Here we collect 8 crystals that contain titanium and their formation energy and maximum zone-centre phonon frequency without LO shift. Every value was calculated with rVV10, using VASP.

```json
[
  {"crystal": "Ca2TiSnO6", "structure": "P4mm", "formation energy (eV/atom)": -2.807, "max. phonon at Γ, no LO shift (cm⁻¹)": 802},
  {"crystal": "TiMo3S8", "structure": "P-6m2", "formation energy (eV/atom)": -1.033, "max. phonon at Γ, no LO shift (cm⁻¹)": 437},
  {"crystal": "TiMo3Se8", "structure": "P-6m2", "formation energy (eV/atom)": -0.667, "max. phonon at Γ, no LO shift (cm⁻¹)": 324},
  {"crystal": "TiSnSe2S2", "structure": "P3m1", "formation energy (eV/atom)": -0.781, "max. phonon at Γ, no LO shift (cm⁻¹)": 317},
  {"crystal": "TiMo3Te8", "structure": "P-6m2", "formation energy (eV/atom)": -0.251, "max. phonon at Γ, no LO shift (cm⁻¹)": 271},
  {"crystal": "Ti3Te5Se", "structure": "R3", "formation energy (eV/atom)": -0.708, "max. phonon at Γ, no LO shift (cm⁻¹)": 255},
  {"crystal": "TiSn", "structure": "NiAs type", "formation energy (eV/atom)": -0.039, "max. phonon at Γ, no LO shift (cm⁻¹)": 247},
  {"crystal": "TiNb", "structure": "CsCl type", "formation energy (eV/atom)": 0.077, "max. phonon at Γ, no LO shift (cm⁻¹)": 216}
]
```

On the whole, the formation energy and the maximum zone-centre phonon frequency without LO shift move in opposite directions: a higher formation energy tends to come with a lower maximum zone-centre phonon frequency without LO shift. TiMo3Se8 and TiSnSe2S2 do not follow this. The formation energy of TiMo3Se8 is higher (-0.667 eV/atom versus -0.781 eV/atom), but its maximum zone-centre phonon frequency without LO shift of 324 cm⁻¹ is higher than the 317 cm⁻¹ of TiSnSe2S2. Here is a series where one element moves down its group: TiMo3S8 -1.033 eV/atom, TiMo3Se8 -0.667 eV/atom, TiMo3Te8 -0.251 eV/atom. The formation energy rises at every step.